The table below lists 14 crystals of space group R3 together with their bulk modulus, volume per atom and transverse speed of sound, all of which were calculated with SevenNet-l3i5 in SevenNet.

| crystal | bulk modulus (GPa) | volume per atom (Å³) | transverse speed of sound (km/s) |
|---|---|---|---|
| AlGaIn2S6 | 81.11 | 20.50 | 2.430 |
| YScAl2O6 | 174.93 | 10.90 | 4.352 |
| Cd6Se5S | 46.57 | 29.32 | 1.632 |
| Li2NbAsO6 | 79.69 | 10.79 | 2.809 |
| Sc3AlGa4O12 | 187.86 | 10.57 | 3.897 |
| LaYScAlO6 | 154.18 | 12.09 | 3.787 |
| CdBiO3 | 94.21 | 15.15 | 1.938 |
| LiTa2AuO6 | 118.48 | 11.99 | 2.392 |
| LaLuAl2O6 | 163.89 | 10.78 | 3.663 |
| ScTiGa2O6 | 170.48 | 10.77 | 3.450 |
| GaIn5N6 | 132.18 | 15.30 | 2.899 |
| Y3GaO6 | 138.68 | 13.54 | 3.261 |
| ZnCdGe2O6 | 110.19 | 11.15 | 2.573 |
| Lu3Al4InO12 | 154.29 | 10.39 | 3.507 |

YScAl2O6 stands out with a transverse speed of sound of 4.352 km/s, the highest in the table, while the transverse speed of sound of Cd6Se5S, at 1.632 km/s, is the lowest. On the whole, the transverse speed of sound and the bulk modulus rise together: where the transverse speed of sound is higher, the bulk modulus is mostly higher too, with some exceptions. Compare Li2NbAsO6 with LiTa2AuO6: Li2NbAsO6 has the higher transverse speed of sound, 2.809 km/s against 2.392 km/s, while its bulk modulus of 79.69 GPa is lower than the 118.48 GPa of LiTa2AuO6. Grouping the table in two, the 3 crystals that contain cadmium reach a mean transverse speed of sound of 2.048 km/s, and the other crystals one of 3.313 km/s.